Mean nearest-neighbour distance and density of states near the Fermi level: values for single layers

The table below gives the mean nearest-neighbour distance and density of states near the Fermi level of 8 single layers, all calculated with PBEsol in GPAW 26.7.0.

| crystal | mean nearest-neighbour distance (Å) | DOS within 0.2 eV of the Fermi level (states/eV per atom) |
|---|---|---|
| GePbTeC | 2.2557 | 0.220 |
| InGeBiTe4 | 2.9427 | 0.330 |
| Ta2SiS2 | 2.4980 | 0.351 |
| TiTaSnTe6 | 2.7672 | 0.367 |
| Ge3Te3SeS2 | 2.5388 | 0.460 |
| TaMoSe3S | 2.4725 | 0.487 |
| Ta3Se4S2 | 2.5104 | 0.498 |
| Ti2Te3S | 2.5722 | 0.648 |

Within this set, knowing the density of states near the Fermi level of a crystal says little about its mean nearest-neighbour distance. Of the crystals listed, InGeBiTe4 has the largest mean nearest-neighbour distance, at 2.9427 Å, and GePbTeC the smallest, at 2.2557 Å.